## Table of minimum direct gaps for crystals that contain oxygen

This table contains 9 crystals that contain oxygen with their minimum direct gaps, calculated with r2SCAN in the unnamed code. Input structures: relaxed with PBE. The mean atomic mass is not a calculated result. It follows from the chemical formula.

```
crystal,structure,minimum direct gap (eV),mean atomic mass (u)
InAu7O4,C2/m,0.9,130
Ba2NbGaO6,Pmm2,1.9,53
MgCd3O4,Cm,0.7,53
Ba3Ti2SnO9,Cmmm,2.7,51
GaInO3,C2/m,2.1,47
AgAsO3,C2/c,1.3,46
SrZrO3,Imma,4.2,45
Zr2HfTiO8,Pmm2,2.7,45
SiO2,P3_121,6.6,20
```

Minimum direct gap and mean atomic mass tend to move in opposite directions across the table. One exception: minimum direct gap is 2.7 eV for Ba3Ti2SnO9 and 1.3 eV for AgAsO3, while mean atomic mass is 51 u for Ba3Ti2SnO9 and 46 u for AgAsO3, so the mean atomic mass of Ba3Ti2SnO9 is higher despite its larger minimum direct gap. Minimum direct gap: maximum 6.6 eV for SiO2, minimum 0.7 eV for MgCd3O4.